Films with (001) faces: ionisation energy and electron affinity

This table lists 6 films with (001) faces with their ionisation energy and electron affinity. All values were calculated with revPBE in SIESTA 5.4.2. The geometries come from an earlier relaxation with PBE.

| crystal | crystal structure | film | ionisation energy (eV) | electron affinity (eV) |
|---|---|---|---|---|
| Sc2AlN3(001) | Immm | 18.5 Å | 2.803 | 2.094 |
| NaBiO2(001) | C2/c | 7.2 Å | 4.062 | 2.709 |
| HfGeO4(001) | I4_1/a | 10.6 Å | 7.300 | 3.770 |
| KMnS2(001) | C2/c | 4.9 Å | 3.608 | 2.632 |
| YVO4(001) | I4_1/a | 5.7 Å | 7.058 | 3.971 |
| NiWO4(001) | P2/c | 5.0 Å | 6.173 | 5.948 |

The highest ionisation energy in the table belongs to HfGeO4(001), at 7.300 eV, and the lowest to Sc2AlN3(001), at 2.803 eV. Crystals with a higher ionisation energy mostly have a larger electron affinity as well, though the rule does not hold for every pair. Not every pair follows this. HfGeO4(001) has a higher ionisation energy than NiWO4(001), 7.300 eV against 6.173 eV, yet its electron affinity is smaller: 3.770 eV against 5.948 eV.